The table lists elastic constant C44, shear modulus and maximum zone-centre phonon frequency without LO shift for 14 crystals of three elements, calculated with PET-OMat-S in UPET 0.3.1. The mean atomic mass follows directly from the composition and is not a calculation result.

| crystal | C44 (GPa) | shear modulus (GPa) | mean atomic mass (u) | max. phonon at Γ, no LO shift (cm⁻¹) |
|---|---|---|---|---|
| GaIn4Sb5 (R3m) | 16 | 17.6 | 114 | 191 |
| Na2Cd3Se4 (P-43m) | 12 | 11.3 | 78 | 249 |
| InCoNi (P6_3/mmc) | 15 | 31.2 | 77 | 250 |
| Ga3Co2Ir (P4/mmm) | 83 | 69.4 | 87 | 257 |
| FeNi3Pt (I4mm) | 109 | 79.7 | 85 | 266 |
| TiNbRu2 (P4/mmm) | 84 | 81.2 | 86 | 290 |
| Ru4SiPb3 (R3) | 20 | 30.6 | 132 | 369 |
| ScAl8Co4 (I4/mmm) | 61 | 77.0 | 38 | 416 |
| Ru4BiP (P4mm) | 32 | 36.6 | 107 | 459 |
| W3Mo2N5 (P-6m2) | 85 | 130.2 | 81 | 530 |
| HfMoN2 (P312) | 181 | 150.0 | 76 | 573 |
| Ta2W3N5 (P-6m2) | 105 | 150.5 | 98 | 579 |
| Al5P2N3 (R-3m) | 106 | 75.9 | 24 | 601 |
| Ti2Mo2C3 (R3m) | 57 | 91.5 | 46 | 669 |

The elastic constant C44 ranges from 12 GPa for Na2Cd3Se4 to 181 GPa for HfMoN2. Where the shear modulus is higher, the elastic constant C44 is usually higher too. Compared with Al5P2N3, Ti2Mo2C3 has a higher shear modulus (91.5 GPa against 75.9 GPa) but a lower elastic constant C44 (57 GPa against 106 GPa), contrary to the tendency. With almost equal shear modulus values, 150.0 GPa for HfMoN2 and 150.5 GPa for Ta2W3N5, the two differ clearly in elastic constant C44: 181 GPa against 105 GPa. Separating the 4 crystals that contain nitrogen from the others gives mean elastic constants C44 of 119 GPa and 49 GPa, respectively.